**Results for crystals of two elements: longitudinal speed of sound, linear thermal expansion coefficient at 300 K and transverse speed of sound**

Below are 15 crystals of two elements with their longitudinal speed of sound, linear thermal expansion coefficient at 300 K and transverse speed of sound, each calculated with PET-OMAD-S using UPET.

```json
[
  {"crystal": "CsCl", "structure": "CsCl type", "longitudinal speed of sound (km/s)": 2.77, "linear thermal expansion at 300 K (×10⁻⁶/K)": 52, "transverse speed of sound (km/s)": 1.589},
  {"crystal": "SrCl2", "structure": "fluorite", "longitudinal speed of sound (km/s)": 4.18, "linear thermal expansion at 300 K (×10⁻⁶/K)": 24, "transverse speed of sound (km/s)": 2.131},
  {"crystal": "LaZn5", "structure": "P6/mmm", "longitudinal speed of sound (km/s)": 4.18, "linear thermal expansion at 300 K (×10⁻⁶/K)": 22, "transverse speed of sound (km/s)": 2.281},
  {"crystal": "Mg3Sb2", "structure": "C2/m", "longitudinal speed of sound (km/s)": 4.17, "linear thermal expansion at 300 K (×10⁻⁶/K)": 17, "transverse speed of sound (km/s)": 2.178},
  {"crystal": "Ga2Se3", "structure": "R-3c", "longitudinal speed of sound (km/s)": 3.99, "linear thermal expansion at 300 K (×10⁻⁶/K)": 14, "transverse speed of sound (km/s)": 1.661},
  {"crystal": "Pd3Rh", "structure": "Cu3Au type", "longitudinal speed of sound (km/s)": 4.98, "linear thermal expansion at 300 K (×10⁻⁶/K)": 11, "transverse speed of sound (km/s)": 2.409},
  {"crystal": "CuIr3", "structure": "Cu3Au type", "longitudinal speed of sound (km/s)": 4.81, "linear thermal expansion at 300 K (×10⁻⁶/K)": 9, "transverse speed of sound (km/s)": 2.453},
  {"crystal": "LiPt", "structure": "WC type", "longitudinal speed of sound (km/s)": 4.14, "linear thermal expansion at 300 K (×10⁻⁶/K)": 8, "transverse speed of sound (km/s)": 2.260},
  {"crystal": "PtRu3", "structure": "Cu3Au type", "longitudinal speed of sound (km/s)": 6.19, "linear thermal expansion at 300 K (×10⁻⁶/K)": 8, "transverse speed of sound (km/s)": 3.654},
  {"crystal": "HfS", "structure": "WC type", "longitudinal speed of sound (km/s)": 5.33, "linear thermal expansion at 300 K (×10⁻⁶/K)": 7, "transverse speed of sound (km/s)": 3.175},
  {"crystal": "VMo", "structure": "Cmmm", "longitudinal speed of sound (km/s)": 5.88, "linear thermal expansion at 300 K (×10⁻⁶/K)": 6, "transverse speed of sound (km/s)": 2.669},
  {"crystal": "NbIr3", "structure": "Cu3Au type", "longitudinal speed of sound (km/s)": 5.43, "linear thermal expansion at 300 K (×10⁻⁶/K)": 6, "transverse speed of sound (km/s)": 3.174},
  {"crystal": "HfSe2", "structure": "P2_1/c", "longitudinal speed of sound (km/s)": 3.64, "linear thermal expansion at 300 K (×10⁻⁶/K)": 4, "transverse speed of sound (km/s)": 2.154},
  {"crystal": "Te5Se", "structure": "P1", "longitudinal speed of sound (km/s)": 2.56, "linear thermal expansion at 300 K (×10⁻⁶/K)": 2, "transverse speed of sound (km/s)": 1.354},
  {"crystal": "Si7C", "structure": "Amm2", "longitudinal speed of sound (km/s)": 8.45, "linear thermal expansion at 300 K (×10⁻⁶/K)": 1, "transverse speed of sound (km/s)": 4.862}
]
```

The longitudinal speed of sound and the transverse speed of sound mostly rise together: a higher longitudinal speed of sound usually comes with a higher transverse speed of sound. Against the trend, the transverse speed of sound of SrCl2 is lower than that of LiPt, 2.131 km/s against 2.260 km/s, although its longitudinal speed of sound is higher, 4.18 km/s against 4.14 km/s. The table places Si7C at the top in longitudinal speed of sound with 8.45 km/s and Te5Se at the bottom with 2.56 km/s.